Density of states near the Fermi level, degree of spin polarisation near the Fermi level and maximum atomic spin moment of crystals that contain tin

The table below gives the density of states near the Fermi level, degree of spin polarisation near the Fermi level and maximum atomic spin moment of 6 crystals that contain tin. I calculated all values with PBE in CP2K. I took the structures from an earlier relaxation with rev-vdW-DF2.

| crystal | DOS within 0.2 eV of the Fermi level (states/eV per atom) | degree of spin polarisation (%) | max. spin moment of an atom (μB) |
|---|---|---|---|
| VPtSnSe6 (P3m1) | 0.36 | 70.3 | 1.947 |
| ZrVSnSe6 (P3m1) | 0.37 | 62.4 | 1.838 |
| HfVSnSe6 (P3m1) | 0.34 | 66.3 | 1.822 |
| TiVSnSe6 (P3m1) | 0.38 | 48.4 | 1.733 |
| ReSnSe4 (P-3m1) | 0.46 | 53.8 | 1.090 |
| ReSnSe4 (P3m1) | 0.49 | 56.8 | 1.036 |

A higher density of states near the Fermi level usually goes with a lower degree of spin polarisation near the Fermi level in this table. Compared with TiVSnSe6, ReSnSe4 (P3m1) has a higher density of states near the Fermi level, 0.49 states/eV per atom against 0.38 states/eV per atom. Its degree of spin polarisation near the Fermi level, however, is higher: 56.8 % for ReSnSe4 (P3m1) and 48.4 % for TiVSnSe6. Each step down the group in TiVSnSe6 48.4 %, ZrVSnSe6 62.4 %, HfVSnSe6 66.3 % brings an increase in degree of spin polarisation near the Fermi level. VPtSnSe6 has the highest degree of spin polarisation near the Fermi level in the table, at 70.3 %, while TiVSnSe6 has the lowest, at 48.4 %.